Crystals that contain calcium: density of states near the Fermi level, band gap and mean nearest-neighbour distance

Below are the density of states near the Fermi level, band gap and mean nearest-neighbour distance of 7 crystals that contain calcium. All values were calculated at the r2SCAN+SOC level with the unnamed plane-wave code.

```json
[
  {"crystal": "CaSn3", "structure": "Cu3Au type", "DOS within 0.2 eV of the Fermi level (states/eV per atom)": 0.30, "band gap (eV)": 0.000, "mean nearest-neighbour distance (Å)": 3.350},
  {"crystal": "CaLiPb", "structure": "P-6m2", "DOS within 0.2 eV of the Fermi level (states/eV per atom)": 0.34, "band gap (eV)": 0.000, "mean nearest-neighbour distance (Å)": 2.993},
  {"crystal": "Ca6PbBiN2", "structure": "Fm-3m", "DOS within 0.2 eV of the Fermi level (states/eV per atom)": 0.41, "band gap (eV)": 0.000, "mean nearest-neighbour distance (Å)": 2.646},
  {"crystal": "CaLiGa", "structure": "P-6m2", "DOS within 0.2 eV of the Fermi level (states/eV per atom)": 0.74, "band gap (eV)": 0.000, "mean nearest-neighbour distance (Å)": 2.922},
  {"crystal": "CaPb2", "structure": "P6_3/mmc", "DOS within 0.2 eV of the Fermi level (states/eV per atom)": 0.36, "band gap (eV)": 0.000, "mean nearest-neighbour distance (Å)": 3.307},
  {"crystal": "CaLiSn", "structure": "P-6m2", "DOS within 0.2 eV of the Fermi level (states/eV per atom)": 0.36, "band gap (eV)": 0.000, "mean nearest-neighbour distance (Å)": 2.977},
  {"crystal": "Ca6SiBiN2", "structure": "Fm-3m", "DOS within 0.2 eV of the Fermi level (states/eV per atom)": 0.51, "band gap (eV)": 0.000, "mean nearest-neighbour distance (Å)": 2.616}
]
```

There is a general tendency for the mean nearest-neighbour distance to be smaller in crystals whose density of states near the Fermi level is higher, with some departures. One departure from the trend: CaLiGa has a higher density of states near the Fermi level than Ca6PbBiN2 (0.74 states/eV per atom versus 0.41 states/eV per atom), while its mean nearest-neighbour distance is larger (2.922 Å versus 2.646 Å). Of the crystals listed, CaSn3 has the largest mean nearest-neighbour distance, at 3.350 Å, while Ca6SiBiN2 has the smallest, at 2.616 Å.